# Comparison of films that contain nickel by surface energy and density of states near the Fermi level

The 8 films that contain nickel in the table were treated with PBE in GPAW 26.7.0, and their surface energy and density of states near the Fermi level are given as calculated.

```
crystal         crystal structure    film  surface energy (J/m²)  DOS within 0.2 eV of the Fermi level (states/eV per atom)
SrNi2Ge2(100)              I4/mmm   4.2 Å                  0.946                                                       0.60
NiSiGe(110)          half-Heusler   4.0 Å                  0.976                                                       0.44
HfGaNi2As(100)               I4mm   7.6 Å                  1.191                                                       0.69
CoNiSi2(001)                 P2_1   8.9 Å                  1.220                                                       0.51
NiPdSi2(010)               P2_1/m   3.4 Å                  1.435                                                       0.53
MnNi(110)                  P4/mmm  12.3 Å                  1.776                                                       0.65
ZrNiSi2(010)               Pmn2_1   5.7 Å                  2.007                                                       0.59
AlNi(110)                   P2_13   9.8 Å                  2.091                                                       0.52
```

Across the table, the surface energy varies without evident dependence on the density of states near the Fermi level. Crystals that contain silicon, 4 in number, average 0.52 states/eV per atom in density of states near the Fermi level, while the remainder average 0.61 states/eV per atom. The lowest density of states near the Fermi level, 0.44 states/eV per atom, belongs to NiSiGe(110), and the highest, 0.69 states/eV per atom, to HfGaNi2As(100).